# Calculated density of states near the Fermi level, distance to the site's neighbours and change in volume per atom for aluminium-doped crystals

The following density of states near the Fermi level, distance to the site's neighbours and change in volume per atom values were obtained from unnamed-code calculations with PBE+D3(BJ). The set comprised 6 aluminium-doped crystals.

| crystal | crystal structure | defect | DOS within 0.4 eV of the Fermi level (states/eV per atom) | mean distance to neighbours (Å) | change in volume (%) |
|---|---|---|---|---|---|
| VSnS4 | P2/m | Al-doped, cell of 24 atoms | 0.44 | 2.4015 | -2.0 |
| SnO | P4/nmm | Al-doped, −0.75% biaxial strain in the (001) plane, cell of 32 atoms | 0.09 | 1.8294 | -1.9 |
| NbWO4 | P-6m2 | Al-doped, cell of 24 atoms | 0.17 | 1.9654 | -1.5 |
| ZrTi2SnTe8 | P2/m | Al-doped, cell of 48 atoms | 0.49 | 2.7861 | -1.0 |
| TaW3Se4S4 | P3m1 | Al-doped, cell of 36 atoms | 0.33 | 2.5596 | 0.9 |
| TiSe2 | CdI2 type | Al-doped, cell of 27 atoms | 0.29 | 2.5369 | 0.9 |

The distance to the site's neighbours was largest for Al-doped ZrTi2SnTe8 (2.7861 Å) and smallest for Al-doped SnO (1.8294 Å). As a rule, where the density of states near the Fermi level was higher, the distance to the site's neighbours was larger too. Against the tendency, Al-doped VSnS4 shows a higher density of states near the Fermi level than Al-doped TaW3Se4S4 (0.44 states/eV per atom vs. 0.33 states/eV per atom), while its distance to the site's neighbours is smaller (2.4015 Å vs. 2.5596 Å).